## Table of volume per atom, formation energy and maximum atomic spin moment for crystals that contain lithium

For 18 crystals that contain lithium we calculated the volume per atom, formation energy and maximum atomic spin moment with PBE, using VASP, and the results are collected in the following table. The mean atomic mass in the table is not a result of the calculations. It follows directly from the formula.

| crystal | structure | volume per atom (Å³) | formation energy (eV/atom) | mean atomic mass (u) | max. spin moment of an atom (μB) |
|---|---|---|---|---|---|
| Li5Ni2Rh6C4 | Cmmm | 11.0 | 0.01 | 48.09 | 0.0 |
| LiV8Ag3 | P4/mmm | 15.1 | 0.38 | 61.51 | 0.0 |
| Li5Ni9P7 | P-6 | 12.2 | -0.65 | 37.13 | 0.0 |
| Li3Ni2Ge3 | Pn-3m | 12.9 | -0.33 | 44.51 | 0.0 |
| NaLiTi4O8 | F-43m | 11.3 | -2.81 | 24.96 | 0.1 |
| Ca2LiNi7 | P-4m2 | 15.1 | 0.03 | 49.79 | 0.5 |
| CaLi3MnN3 | R-3 | 10.9 | -0.71 | 19.73 | 1.6 |
| LiFe6Ge4 | R-3m | 13.0 | -0.18 | 57.50 | 2.0 |
| LiYFe | Pnma | 19.5 | 0.27 | 50.56 | 2.4 |
| K2LiFeH6 | P4/mmm | 11.9 | 0.00 | 14.70 | 2.5 |
| LiNd2AgP4 | P-4m2 | 19.0 | -0.88 | 65.90 | 2.9 |
| Li8MnZnSi3 | R3c | 14.6 | -0.22 | 20.01 | 3.5 |
| LiMn2N2F2 | Cm | 11.6 | -1.21 | 26.12 | 3.8 |
| LiMnC2O6 | R32 | 10.1 | -1.52 | 18.19 | 3.8 |
| Li2V3MnO8 | P6_3mc | 10.0 | -2.23 | 24.97 | 4.0 |
| Li2V3MnO8 | R3m | 10.3 | -2.22 | 24.97 | 4.1 |
| Li2MnMo3O8 | P6_3mc | 10.9 | -1.99 | 34.62 | 4.3 |
| LiMnPO4 | Fdd2 | 11.0 | -2.09 | 22.41 | 4.5 |

The highest formation energy belongs to LiV8Ag3 (0.38 eV/atom). The lowest formation energy belongs to NaLiTi4O8 (-2.81 eV/atom). As a rule of thumb for this table, the formation energy is higher in crystals whose volume per atom is larger.

LiNd2AgP4 and Li5Ni2Rh6C4 go against this. Although LiNd2AgP4 has the larger volume per atom of the two, 19.0 Å³ against 11.0 Å³, its formation energy is lower, -0.88 eV/atom against 0.01 eV/atom. Taking only the 6 crystals that contain oxygen, we get a mean formation energy of -2.14 eV/atom. The other crystals give -0.29 eV/atom. Li5Ni2Rh6C4 (11.0 Å³) and Li2MnMo3O8 (10.9 Å³) match closely in volume per atom. In formation energy they are clearly apart, with 0.01 eV/atom and -1.99 eV/atom.

As is typical for PBE, the calculated volumes are expected to be a little too large, and the densities a little too low. Calculations of this kind do not show whether all of these crystals can actually be made, and some of them exist only on paper.